This table holds ionisation energy, minimum direct gap and electron affinity of 10 films with (100) faces. None of it is measured. I calculated everything with PBE0@PBE in GPAW. Structural relaxation was done separately, with r2SCAN.

```
crystal         crystal structure             film  ionisation energy (eV)  minimum direct gap (eV)  electron affinity (eV)
SiO2(100)                  C222_1            4.3 Å                  10.126                    8.229                     1.9
SrBrF(100)                 P4/nmm            8.3 Å                   7.242                    6.124                     1.1
GeO2(100)                  rutile            4.4 Å                  10.380                    5.275                     5.2
Li2CN2(100)                I4/mmm            5.5 Å                   6.016                    5.139                     1.0
BPS4(100)                     I-4           10.6 Å                   6.500                    4.043                     2.6
Ag3PS4(100)                Pmn2_1           11.3 Å                   6.800                    3.638                     3.2
ZnCdTe2(100)               Pmn2_1            9.0 Å                   6.239                    3.225                     3.0
Cd2TeSe(100)               Pmn2_1            6.7 Å                   6.487                    3.135                     3.4
Si2Sn(100)                  I-4m2  4.1 Å, H-capped                   5.542                    2.780                     2.8
Al2GaInN4(100)                I-4            6.8 Å                   5.987                    2.108                     4.0
```

Crystals with a higher ionisation energy mostly have a larger minimum direct gap too. Ag3PS4(100) and Li2CN2(100) go against this. Ag3PS4(100) has the higher ionisation energy (6.800 eV against 6.016 eV), yet its minimum direct gap is smaller: 3.638 eV against 5.139 eV. For Li2CN2(100) and Al2GaInN4(100) the ionisation energy is almost equal (6.016 eV, 5.987 eV). Their minimum direct gaps differ clearly, 5.139 eV and 2.108 eV.